## Results for crystals of space group R3m that contain sulfur: calculated elastic constant C13, c-axis phonon-limited electron mobility at 300 K, c-axis phonon-limited hole mobility at 300 K and volume per atom

The table below lists the elastic constant C13, c-axis phonon-limited electron mobility at 300 K, c-axis phonon-limited hole mobility at 300 K and volume per atom of 6 crystals of space group R3m that contain sulfur, calculated with PBEsol in Quantum ESPRESSO. Mobilities combine HSE06 bands (VASP) with GGA electron–phonon couplings (Quantum ESPRESSO).

| crystal | C13 (GPa) | c-axis phonon-limited electron mobility at 300 K (cm²/(V s)) | c-axis phonon-limited hole mobility at 300 K (cm²/(V s)) | volume per atom (Å³) |
|---|---|---|---|---|
| MgCdSeS | 37.9 | 288 | 15.0 | 25.34 |
| BeHgS2 | 53.3 | 401 | 19.0 | 19.21 |
| CdZnS2 | 47.1 | 431 | 20.1 | 21.88 |
| ZnCdSeS | 42.8 | 562 | 32.2 | 23.44 |
| Zn2TeS | 36.7 | 513 | 38.8 | 23.43 |
| BeCdSeS | 44.6 | 472 | 39.4 | 20.68 |

For most pairs of crystals in the table, the one with the higher elastic constant C13 has the smaller volume per atom. One departure from the trend concerns MgCdSeS and Zn2TeS. With 37.9 GPa against 36.7 GPa, MgCdSeS has the higher elastic constant C13, but its volume per atom (25.34 Å³) is larger than that of Zn2TeS (23.43 Å³). The elastic constant C13 ranges from 36.7 GPa for Zn2TeS to 53.3 GPa for BeHgS2.